We calculated the Fermi velocity, density of states near the Fermi level, maximum atomic spin moment and volume per atom of 9 crystals that contain nickel with vdW-DF-cx, using SIESTA, and the results are collected in the following table.

```
crystal      structure  mean Fermi velocity (×10⁵ m/s)  DOS within 0.2 eV of the Fermi level (states/eV per atom)  max. spin moment of an atom (μB)  volume per atom (Å³)
MnNiSb    half-Heusler                             8.0                                                      0.246                               3.6                16.780
MnNiPdPt          Pmmm                             3.2                                                      0.943                               3.5                13.389
FeNiPdPt          Pmmm                             3.1                                                      0.864                               3.1                13.191
FeCoNiPd          Pmmm                             3.5                                                      0.775                               2.8                11.908
FeNi         CsCl type                             2.6                                                      1.607                               2.8                11.209
FeNi              R-3m                             3.5                                                      0.903                               2.5                10.842
CoNi            P4/mmm                             3.4                                                      1.122                               1.6                10.482
NiPt            P4/mmm                             3.2                                                      1.557                               0.7                12.973
Ni3Pt       Cu3Au type                             2.5                                                      1.652                               0.7                11.777
```

For the 3 crystals that contain palladium, the mean maximum atomic spin moment amounts to 3.1 μB. The remaining crystals average 2.0 μB. Crystals with a larger maximum atomic spin moment tend to have a lower density of states near the Fermi level. Not all crystals follow this pattern. The maximum atomic spin moment is larger for MnNiPdPt (3.5 μB) than for FeCoNiPd (2.8 μB), whereas the density of states near the Fermi level of MnNiPdPt (0.943 states/eV per atom) is higher than that of FeCoNiPd (0.775 states/eV per atom). A further exception is found for FeNi (CsCl type) and CoNi. Although FeNi (CsCl type) has the larger maximum atomic spin moment (2.8 μB against 1.6 μB), its density of states near the Fermi level is higher than that of CoNi (1.607 states/eV per atom against 1.122 states/eV per atom).

Whether each of these crystals can actually be prepared lies outside the scope of such calculations, and several of them are known only as hypothetical structures.